# Films that contain indium compared by minimum direct gap and electron affinity

Here we collect 14 films that contain indium and list their minimum direct gap and electron affinity. All values were calculated with PBE, using SIESTA 5.4.2. The crystal structures were relaxed beforehand with a different method, PBEsol.

```
crystal          crystal structure    film  minimum direct gap (eV)  electron affinity (eV)
InBP2(11-20)                   R3m   3.6 Å                    1.235                     4.1
YScInN3(11-20)                P3m1  10.0 Å                    1.026                     2.4
In3AsPN(11-20)                P3m1   4.0 Å                    1.734                     3.4
Sc2InN3(010)                  Immm   9.1 Å                    1.355                     2.7
InN(110)               zinc blende  14.1 Å                    0.384                     4.7
GaInSb2(11-20)                 R3m   4.5 Å                    1.441                     3.5
Ba3In2O6(101)               I4/mmm  12.3 Å                    1.286                     3.1
Sc5InN6(100)                  C2/m   9.5 Å                    0.895                     2.6
Al2In3P5(11-20)                R3m   6.1 Å                    0.669                     4.7
AlInAs2(11-20)                 R3m   8.3 Å                    1.507                     3.8
ScInN2(11-20)                 R-3m   9.8 Å                    0.492                     3.5
In3SbAsP(11-20)               P3m1   4.3 Å                    1.804                     3.4
Al3In2P5(100)                 Imm2   6.0 Å                    0.753                     4.8
GaInO3(100)                   C2/m  19.1 Å                    1.766                     4.8
```

Of all the crystals listed, In3SbAsP(11-20) has the largest minimum direct gap (1.804 eV) and InN(110) the smallest (0.384 eV). If you look for a link between minimum direct gap and electron affinity in these data, you will not find a clear one.